Listed are 8 crystals of the NiAs type that contain tellurium with their lattice parameter c, formation energy and mean nearest-neighbour distance, as calculated by SevenNet-l3i5 in SevenNet.

| crystal | c (Å) | formation energy (eV/atom) | mean nearest-neighbour distance (Å) |
|---|---|---|---|
| ZrTe | 7.95 | -0.85 | 2.94 |
| MgTe | 6.92 | -0.82 | 2.99 |
| PdTe | 5.75 | -0.37 | 2.83 |
| PtTe | 5.67 | -0.23 | 2.84 |
| NiTe | 5.27 | -0.21 | 2.65 |
| CoTe | 5.32 | -0.10 | 2.62 |
| CrTe | 6.30 | -0.09 | 2.86 |
| FeTe | 5.05 | 0.00 | 2.61 |

The lattice parameter c and the formation energy tend to move in opposite directions, a larger lattice parameter c usually being accompanied by a lower formation energy. The tendency does not hold for CrTe compared with PtTe. With lattice parameter c values of 6.30 Å and 5.67 Å, their formation energies are -0.09 eV/atom and -0.23 eV/atom, so the formation energy of CrTe is higher.